## Crystals that contain platinum: net spin moment per atom and density

Values of net spin moment per atom and density for 10 crystals that contain platinum. They were calculated in VASP with PBEsol.

\begin{tabular}{lrrr}
\hline
crystal & structure & net moment per atom (μB) & density (g/cm³) \\
\hline
Hf2FePt3 & R-3m & 0.3 & 17.158 \\
Co2NiPt3 & C2/m & 0.9 & 16.164 \\
Fe7PdPt8 & Cmmm & 1.4 & 15.713 \\
FeNi3Pt2 & P4/mmm & 0.9 & 14.058 \\
MnFe2Co5Pt4 & Pmmm & 1.5 & 13.886 \\
Co3Ni3Pt2 & Pm & 1.0 & 12.984 \\
Co2Pd5Pt & P4/mmm & 0.7 & 12.770 \\
Fe2Co2NiPt & P4mm & 1.6 & 11.527 \\
Fe2CoNi8Pt & Amm2 & 1.0 & 10.541 \\
Co4PtRu2Si2Ge2 & P3m1 & 0.0 & 9.800 \\
\hline
\end{tabular}

Net spin moment per atom ranges from 0.0 μB for Co4PtRu2Si2Ge2 to 1.6 μB for Fe2Co2NiPt. Sorting by density does not put the net spin moment per atom in any clear order. The 6 crystals that contain iron have a mean net spin moment per atom of 1.1 μB. The others have a mean net spin moment per atom of 0.7 μB.